Here we compare 8 point defects in crystals that contain tungsten in terms of their maximum atomic spin moment, distance to the site's neighbours and change in volume per atom. The values were computed with HSE06, using the unnamed code.

```
crystal  crystal structure                      defect  max. spin moment of an atom (μB)  mean distance to neighbours (Å)  change in volume (%)
BaWO4               I4_1/a   P-doped, cell of 24 atoms                               0.4                             2.27                   5.7
ZnWO4                 P2/c  Ag-doped, cell of 24 atoms                               0.6                             2.24                   4.5
AlWO4                 C2/m   B-doped, cell of 36 atoms                               0.5                             2.04                   2.4
CaWO4               I4_1/a                    12.5% Bi                               0.2                             2.46                   0.4
MgWO4                 P2/c                    12.5% Cu                               0.8                             2.10                   0.1
WO3                 P4/ncc  Rh-doped, cell of 32 atoms                               1.1                             1.86                  -0.6
WSi2                I4/mmm  Fe-doped, cell of 27 atoms                               2.5                             2.58                  -0.6
Rh2WO6            P4_2/mnm  Cr-doped, cell of 36 atoms                               2.1                             1.94                  -1.6
```

The maximum atomic spin moment is largest for Fe-doped WSi2 (2.5 μB) and smallest for CaWO4 with 12.5% Bi (0.2 μB). The change in volume per atom and the maximum atomic spin moment broadly run against each other: where the change in volume per atom is larger, the maximum atomic spin moment is usually smaller. The tendency breaks down for Ag-doped ZnWO4 and CaWO4 with 12.5% Bi: Ag-doped ZnWO4 has the larger change in volume per atom of the two (4.5 % against 0.4 %), yet its maximum atomic spin moment (0.6 μB) is larger than that of CaWO4 with 12.5% Bi (0.2 μB).